Results: ionisation energy and surface energy for films with (010) faces

The table below lists the ionisation energy and surface energy of 17 films with (010) faces, which I calculated with r2SCAN+rVV10 in the unnamed plane-wave code.

| crystal | crystal structure | film | ionisation energy (eV) | surface energy (J/m²) |
|---|---|---|---|---|
| FeAsSe(010) | P2_1/c | 11.6 Å | 4.8 | 1.4 |
| ScAlN2(010) | Pna2_1 | 13.7 Å | 4.8 | 2.1 |
| LiInSe2(010) | Pna2_1 | 8.6 Å | 6.3 | 0.5 |
| AlGaIn3P5(010) | Cm | 4.0 Å | 5.8 | 0.8 |
| SiGeN2O(010) | Cm | 7.5 Å | 6.7 | 2.2 |
| Sr2FeO3(010) | Immm | 7.6 Å | 2.2 | 1.2 |
| PbO2(010) | Pbcn | 5.9 Å | 7.7 | 1.2 |
| MgZnO2(010) | Pmc2_1 | 11.2 Å | 5.2 | 1.6 |
| NbAlO4(010) | Pbcn | 11.3 Å | 7.1 | 1.4 |
| TaInO4(010) | P2/c | 11.6 Å | 7.3 | 1.2 |
| ScAl2InO6(010) | P2_1/c | 7.7 Å | 6.1 | 1.5 |
| Nb2O5(010) | Pmmn | 19.3 Å | 6.1 | 1.0 |
| AlGa3PN3(010) | Cm | 6.7 Å | 5.6 | 1.1 |
| Sn3PbO8(010) | Cmmm | 10.4 Å | 7.5 | 1.4 |
| YSc2In2N5(010) | Imm2 | 4.6 Å | 4.0 | 1.2 |
| ScIn2Cu3O6(010) | C2/m | 4.9 Å | 4.6 | 1.3 |
| KCSN(010) | Pbcm | 6.6 Å | 6.4 | 0.3 |

The surface energy ranges from 0.3 J/m² for KCSN(010) to 2.2 J/m² for SiGeN2O(010). In this set, knowing the surface energy of a crystal tells me little about its ionisation energy.